The table lists 10 crystals of space group P3m1 with their minimum direct gap and effective electron mass. All values come from PBE calculations run in CP2K. The geometries were fixed in advance. They had been relaxed with PBEsol.

| crystal | minimum direct gap (eV) | electron mass (mₑ) |
|---|---|---|
| ScAl5N6 | 3.071 | 0.97 |
| ZrSi3O8 | 4.728 | 0.82 |
| Pb3TeSeS | 0.446 | 0.12 |
| ZnCd2SeS2 | 0.711 | 0.11 |
| WMoTeO9 | 1.587 | 0.54 |
| LaScO3 | 3.782 | 0.98 |
| Si7GeC8 | 3.564 | 0.36 |
| AlGaInP3 | 1.129 | 0.13 |
| Al4GaInAs6 | 0.675 | 0.08 |
| Hf3SnO8 | 4.034 | 1.06 |

ZrSi3O8 has the largest minimum direct gap here, 4.728 eV. Pb3TeSeS has the smallest, 0.446 eV. The effective electron mass and the minimum direct gap tend to move together. A larger effective electron mass usually comes with a larger minimum direct gap. There can be exceptions. Not every pair follows this. For LaScO3, the effective electron mass is 0.98 mₑ, above the 0.82 mₑ of ZrSi3O8. But the minimum direct gap of LaScO3 is 3.782 eV, which is smaller than the 4.728 eV of ZrSi3O8.